# Values of electron affinity and minimum direct gap for films with (110) faces that contain selenium

Calculations with HSE06 in VASP yield the electron affinity and minimum direct gap of the 9 films with (110) faces that contain selenium in the table. The calculations start from structures relaxed earlier with PBE.

```
crystal	crystal structure	film	electron affinity (eV)	minimum direct gap (eV)
ZnSe(110)	–	12 Å, Se at the surface	3.66	2.69
Zn3Se2S(110)	–	12 Å, S at the surface	3.71	2.66
AlAgSe2(110)	I-42d	10.7 Å	3.87	2.66
GaCuSe2(110)	I-42d	8.0 Å	3.88	2.00
Si7Se2S12(110)	–	14 Å, Se at the surface	3.93	3.15
ZnSe2(110)	Pa-3	6.7 Å	4.00	1.66
InCuSe2(110)	I-42d	8.3 Å	4.22	1.49
CdSe(110)	zinc blende	13.1 Å	4.28	2.00
HgSe(110)	zinc blende	6.7 Å	4.49	1.38
```

As a tendency, crystals whose electron affinity is larger have a smaller minimum direct gap. The tendency does not hold for Si7Se2S12(110) and Zn3Se2S(110): the electron affinity of Si7Se2S12(110) is larger (3.93 eV against 3.71 eV), but its minimum direct gap, 3.15 eV, is larger than that of Zn3Se2S(110), 2.66 eV. The electron affinity of HgSe(110), 4.49 eV, is the largest in the table, and that of ZnSe(110), 3.66 eV, is the smallest. The mean electron affinity is 3.79 eV for the 3 crystals that contain zinc and 4.11 eV for all others.